We calculated the change in volume per atom and distance to the site's neighbours of 10 point defects in crystals that contain aluminium with PBEsol, using VASP, and the results are given below.

| crystal | crystal structure | defect | change in volume (%) | mean distance to neighbours (Å) |
|---|---|---|---|---|
| Al2O3 | C2/m | 5.56% N | 0.907 | 1.850 |
| AlGa2In2N5 | Imm2 | 10% C | 1.320 | 2.065 |
| Al5GaAs3P3 | P3m1 | 8.33% S | -0.796 | 2.439 |
| AlRe3 | Cmcm | C-doped, cell of 24 atoms | -3.757 | 2.530 |
| AlGaInSb3 | Imm2 | 16.7% Ge | -3.626 | 2.551 |
| TiAlRu2 | Heusler | 25% Nb | 2.034 | 2.626 |
| Al4Ni3Pt | R3 | 12.5% Ga | 0.108 | 2.689 |
| TaAl3 | I4/mmm | Mo-doped, cell of 36 atoms | -0.576 | 2.798 |
| ZnAl | WC type | Ag-doped, cell of 36 atoms | -0.121 | 2.807 |
| AlCuAg | Imm2 | 11.1% Cd | 1.648 | 2.857 |

Across the table, the change in volume per atom gave no clear indication of the distance to the site's neighbours. The smallest change in volume per atom in the table belonged to C-doped AlRe3 (-3.757 %), the largest to TiAlRu2 with 25% Nb (2.034 %).